Calculated minimum direct gap and lattice parameter a for crystals of space group Pca2_1

For 8 crystals of space group Pca2_1, the minimum direct gap and lattice parameter a were calculated with r2SCAN using the unnamed plane-wave code, and the results are collected below.

```
crystal,minimum direct gap (eV),a (Å)
ZrO2,4.52,5.29
HfO2,5.16,5.25
ZnAlNO,2.74,5.48
HfSe2,1.46,6.68
ZrS2,1.46,6.43
TiS2,0.69,6.07
LiSiNO,6.28,5.19
HfS2,1.77,6.37
```

The minimum direct gap mostly falls as the lattice parameter a rises. HfSe2 does not fit this tendency. Its lattice parameter a is larger than that of TiS2 (6.68 Å against 6.07 Å), yet its minimum direct gap is larger (1.46 eV against 0.69 eV). On average, the lattice parameter a comes to 5.30 Å for the 4 crystals that contain oxygen and to 6.39 Å for the remaining ones. The largest lattice parameter a belongs to HfSe2, and the smallest to LiSiNO. In the series HfO2 5.25 Å, HfS2 6.37 Å, HfSe2 6.68 Å, only one element changes, moving down its group, and the lattice parameter a goes up at every step.